Computed maximum atomic spin moment and maximum gap near the Fermi level for a set of point defects in crystals that contain oxygen

The following table contains calculated maximum atomic spin moment and maximum gap near the Fermi level for 19 point defects in crystals that contain oxygen. All calculations used vdW-DF-C09 and were run in SIESTA 5.4.2. The crystal structures had previously been relaxed with PBEsol.

| crystal | crystal structure | defect | max. spin moment of an atom (μB) | max. gap near the Fermi level (eV) |
|---|---|---|---|---|
| Na2SeO3 | P321 | Na vacancy (site 1 of 3), cell of 35 atoms | 0.05 | 4.21 |
| ZrO2 | I4_1/amd | Y-doped, cell of 30 atoms | 0.10 | 3.88 |
| Mg2TiSiO6 | R3 | In-doped, cell of 40 atoms | 0.12 | 3.22 |
| LiCoO2 | R-3m | Li vacancy, cell of 27 atoms | 0.12 | 0.84 |
| Mg2SiO4 | spinel | 25% Ga | 0.15 | 4.38 |
| SiO2 | P3_221 | B-doped, cell of 27 atoms | 0.21 | 5.60 |
| LiAlO2 | R-3m | Pb-doped, +1% biaxial strain in the (0001) plane, cell of 52 atoms | 0.25 | 3.32 |
| TiO2 | P3_121 | Cl-doped, cell of 27 atoms | 0.27 | 3.40 |
| CaZnO2 | P3m1 | Ag-doped, cell of 48 atoms | 0.33 | 1.33 |
| Y2Si2O7 | C2/m | Sb-doped, cell of 33 atoms | 0.33 | 2.59 |
| TiSiN2O | Cc | N vacancy (next to 2 Si and 1 Ti), cell of 29 atoms | 0.43 | 1.62 |
| MgZn3O4 | Pm | 6.25% N | 0.51 | 1.19 |
| MgTiB2O6 | R-3 | B vacancy, cell of 39 atoms | 0.56 | 2.57 |
| La2ScAlO6 | R-3 | Ti-doped, cell of 40 atoms | 0.69 | 3.72 |
| La2O3 | C2/m | N-doped, −1% biaxial strain in the (11-20) plane, cell of 30 atoms | 0.70 | 2.53 |
| ZrHfGe2O8 | I-4 | Ge vacancy (site 1 of 2), cell of 23 atoms | 0.71 | 3.26 |
| ZrHfO4 | Pc | Zr vacancy, cell of 23 atoms | 0.90 | 3.65 |
| Na2WO4 | spinel | Na-on-W antisite, cell of 56 atoms | 1.16 | 4.10 |
| Al3GaO6 | R3 | W-doped, cell of 40 atoms | 2.19 | 3.56 |

Across the table, the maximum gap near the Fermi level is largest for B-doped SiO2 (5.60 eV) and smallest for the Li vacancy in LiCoO2 (0.84 eV). The data do not reveal any clear connection between the maximum gap near the Fermi level and the maximum atomic spin moment.